## The formation energy, density and lattice parameter a of crystals of space group P4/nmm that contain arsenic

For 10 crystals of space group P4/nmm that contain arsenic, the following table gives the formation energy, density and lattice parameter a. All values were calculated with PET-OMat-S, using UPET 0.3.1.

| crystal | formation energy (eV/atom) | density (g/cm³) | a (Å) |
|---|---|---|---|
| TaSiAs | −0.50 | 9.627 | 3.5159 |
| NiPtAs | −0.17 | 12.569 | 3.7504 |
| LiCoAs | −0.51 | 5.445 | 3.7493 |
| MnAgAs | 0.10 | 7.530 | 3.8468 |
| SrPdPtAs2 | −0.80 | 8.752 | 4.5077 |
| SrPd2As2 | −0.77 | 7.299 | 4.5011 |
| NaTiAs | −0.60 | 3.774 | 4.1949 |
| SrPt2As2 | −0.76 | 10.151 | 4.5485 |
| SrNi2As2 | −0.65 | 6.748 | 4.2381 |
| MnAuAs | 0.04 | 10.013 | 3.7786 |

On the whole, the formation energy is lower where the lattice parameter a is larger, though the tendency is not without exceptions. Not every pair fits, however. For MnAgAs and TaSiAs the lattice parameter a is 3.8468 Å and 3.5159 Å, and the formation energy is 0.10 eV/atom and −0.50 eV/atom, so the larger lattice parameter a here goes with the higher formation energy. Averaged over the 4 crystals that contain strontium, the formation energy is −0.74 eV/atom. Over the remaining crystals it is −0.27 eV/atom.